**Screening of crystals of 5 elements by density and band gap**

Using VASP 6.6.1 with PBEsol, we computed the density and band gap for a set of 11 crystals of 5 elements, listed in the table that follows.

```
crystal               density (g/cm³)  band gap (eV)
TaNbW2C2N2 (Pm)                 13.72           0.00
MgCd2Cu2HgO6 (Cm)                6.80           0.00
Mg2AlInP2O10 (P2_1)              3.23           3.80
SrCaTiPbO6 (I-4)                 6.21           1.79
Mg2BeCd2HgS6 (Pm)                4.23           1.58
HfCd2Cu4SnS8 (Amm2)              5.20           0.40
Rb2NaTi2AgO6 (C2)                4.55           2.33
Rb2InAgBr3Cl3 (Fmm2)             4.14           0.33
Al3Ga3Sb2As2P2 (Pc)              4.32           0.84
GaIn3SbAs2P (Pm)                 5.41           0.00
In2Sb2Te4SeS (Imm2)              6.55           0.00
```

At the top of the range, the density of TaNbW2C2N2 is highest, at 13.72 g/cm³. At the bottom sits Mg2AlInP2O10, with 3.23 g/cm³. The density and the band gap pull in opposite directions. A higher density usually means a smaller band gap. Not every crystal fits, though. SrCaTiPbO6 has a density of 6.21 g/cm³ against 4.14 g/cm³ for Rb2InAgBr3Cl3, but its band gap, at 1.79 eV, is larger than the 0.33 eV of Rb2InAgBr3Cl3.

Keep in mind that PBEsol usually gives band gaps smaller than those found by measurement.